For 17 crystals that contain lead we calculated the density, volume per atom and formation energy with LDA in VASP. The values are set out in the following table. The mean atomic mass column comes from the formula alone and involves no calculation. Densities from LDA are usually a little high, as the volumes it gives are slightly smaller than measured.

```
crystal     structure  density (g/cm³)  volume per atom (Å³)  formation energy (eV/atom)  mean atomic mass (u)
BePbS2            R3m             5.45                 21.35                     −0.6153                    70
SrPbH4          P-6m2             6.88                 12.02                     −0.1699                    50
SrCaPb2O6      P4/mmm             7.28                 14.56                     −1.8827                    64
SrTiSnPbO6        I-4             7.52                 12.31                     −2.6641                    56
SiSnPbC          P3m1             7.65                 19.85                      0.4626                    92
Sn3Pb4Se7         R3m             7.71                 26.75                     −0.4898                   124
SiPbO4         Pmn2_1             7.86                 10.54                     −1.9661                    50
Ru3PbO8          Cmmm             8.00                 11.04                     −1.3606                    53
CdPbTeSe          R3m             8.13                 26.86                     −0.3830                   132
Pb2Bi2Se5       P-3m1             8.24                 27.47                     −0.4476                   136
Pb3TeSe2         P2/m             8.55                 29.36                     −0.4683                   151
GeSnPb4C2        P3m1             8.92                 24.29                      0.9951                   131
TiMnPb2O6      P4/mmm             9.02                 11.29                     −2.1851                    61
Zr2HfPb3O9       Cmmm             9.02                 13.83                     −2.8201                    75
Pd4Ge2SnPb       P2_1            10.69                 17.41                     −0.4590                   112
ZrTiPb2          Pmma            10.71                 21.46                     −0.1091                   138
CoPb2          I4/mcm            13.39                 19.57                      0.2157                   158
```

The largest volume per atom belongs to Pb3TeSe2 (29.36 Å³) and the smallest to SiPbO4 (10.54 Å³). The data suggest that the mean atomic mass is generally higher for crystals with a larger volume per atom. This does not hold for every pair. Sn3Pb4Se7 has the larger volume per atom (26.75 Å³ against 19.57 Å³ for CoPb2), yet its mean atomic mass is lower: 124 u against 158 u. The 4 crystals that contain selenium have a mean volume per atom of 27.61 Å³, against 16.12 Å³ for the remainder. The volume per atom hardly differs between BePbS2 and ZrTiPb2 (21.35 Å³, 21.46 Å³), whereas the mean atomic mass does (70 u, 138 u).